# Lattice parameter a, formation energy and minimum direct gap for a set of crystals of space group R3m that contain nitrogen

For 10 crystals of space group R3m that contain nitrogen, the table gives the lattice parameter a, formation energy and minimum direct gap as obtained from LDA calculations carried out with SIESTA. The mean atomic mass in the table is not a result of the calculations but follows directly from the chemical formula.

| crystal | a (Å) | mean atomic mass (u) | formation energy (eV/atom) | minimum direct gap (eV) |
|---|---|---|---|---|
| AlIn4N5 | 3.42 | 55.63 | -0.57 | 0.171 |
| CuBiNCl | 3.50 | 80.50 | -0.02 | 0.673 |
| Y3Sc3InN7 | 3.29 | 43.89 | -2.09 | 0.853 |
| Ti2BrN2Cl | 3.36 | 39.85 | -2.03 | 1.132 |
| LiInNCl | 3.43 | 42.80 | -1.06 | 1.313 |
| AgBiNCl | 3.62 | 91.58 | -0.05 | 1.313 |
| Zr2BrN2Cl | 3.59 | 54.30 | -2.29 | 2.011 |
| Sc4GaN5 | 3.35 | 31.96 | -1.88 | 2.488 |
| LiGaNCl | 3.18 | 31.53 | -1.27 | 2.689 |
| Al4GaN5 | 3.09 | 24.77 | -1.71 | 3.595 |

Of the crystals listed, Al4GaN5 has the largest minimum direct gap, 3.595 eV, and AlIn4N5 the smallest, 0.171 eV. The minimum direct gap and the mean atomic mass run roughly against each other: a larger minimum direct gap usually comes with a lower mean atomic mass. The trend does not hold for Zr2BrN2Cl and Ti2BrN2Cl. With 2.011 eV, Zr2BrN2Cl has the larger minimum direct gap (against 1.132 eV for Ti2BrN2Cl), but its mean atomic mass is higher: 54.30 u against 39.85 u. Averaged over the 3 crystals that contain gallium, the minimum direct gap is 2.924 eV. For the remaining crystals the mean is 1.067 eV.